Volume per atom and Young's modulus of 14 crystals that contain gallium, from PET-OMAD-S calculations in UPET. Mean atomic mass comes from the formula alone.

```
crystal,volume per atom (Å³),Young's modulus (GPa),mean atomic mass (u)
Ca6GaAu (C2/m),31.739,33,63.40
AlGa2As3 (Cm),22.797,93,65.20
YSc2AlGaIn3N8 (Cm),11.521,257,45.75
Ga2AsP (P3m1),21.361,101,61.34
LiGa2AgTe4 (I-4),29.557,40,95.58
LiGaSi (half-Heusler),16.670,102,34.92
Ga3In3SbAs2P3 (Cm),24.921,73,76.51
Al3GaSb3As (R3m),27.370,76,73.86
GaIr (CsCl type),13.761,195,130.97
GaInSe2 (Pmn2_1),23.969,46,85.62
Ga2Tl2Te3Se (Cmmm),28.513,36,126.25
TiGaNi2 (Heusler),12.271,137,58.74
YScGaAu (P-43m),20.438,75,100.14
GaBN2 (P3m1),8.585,327,27.14
```

GaBN2 has the highest Young's modulus (327 GPa), and Ca6GaAu has the lowest Young's modulus (33 GPa). On the whole, the higher the Young's modulus, the smaller the volume per atom. Against the trend, AlGa2As3 has a higher Young's modulus than YScGaAu, 93 GPa against 75 GPa, while its volume per atom of 22.797 Å³ is larger than the 20.438 Å³ of YScGaAu.

The calculations leave open whether every crystal here can be made. Some are known only on paper.